# Table of substitution energy and distance to the site's neighbours for point defects in crystals that contain oxygen

The table covers 8 point defects in crystals that contain oxygen. Each row gives the substitution energy and distance to the site's neighbours as calculated with PET-MAD-S 1.6 in UPET.

```
crystal,crystal structure,defect,substitution energy (eV),mean distance to neighbours (Å)
IrO2,rutile,"Ti-doped, cell of 24 atoms",-6.402,1.963
TaNbO5,P2/m,"Hf-doped, cell of 28 atoms",0.144,2.069
SrTiO3,cubic perovskite,"Ag-doped, cell of 40 atoms",7.222,2.800
RhIr3O8,Cmmm,"Bi-doped, cell of 24 atoms",0.678,2.122
LaBiI2O2,–,"As-doped, sheet, cell of 24 atoms",1.059,2.340
Ta2O5,Cmmm,"Ti-doped, +0.8% biaxial strain in the (001) plane, cell of 42 atoms",1.372,2.005
HfWO4,Cmmm,"V-doped, cell of 24 atoms",-2.623,2.027
BaBiO3,R-3,"Ge-doped, cell of 30 atoms",-1.379,1.943
```

The substitution energy ranges from -6.402 eV for Ti-doped IrO2 up to 7.222 eV for Ag-doped SrTiO3. There is a tendency for the distance to the site's neighbours to be larger where the substitution energy is higher. The trend breaks for Ti-doped Ta2O5 and Hf-doped TaNbO5. Although Ti-doped Ta2O5 has the higher substitution energy of the two (1.372 eV and 0.144 eV), its distance to the site's neighbours is smaller, at 2.005 Å against 2.069 Å.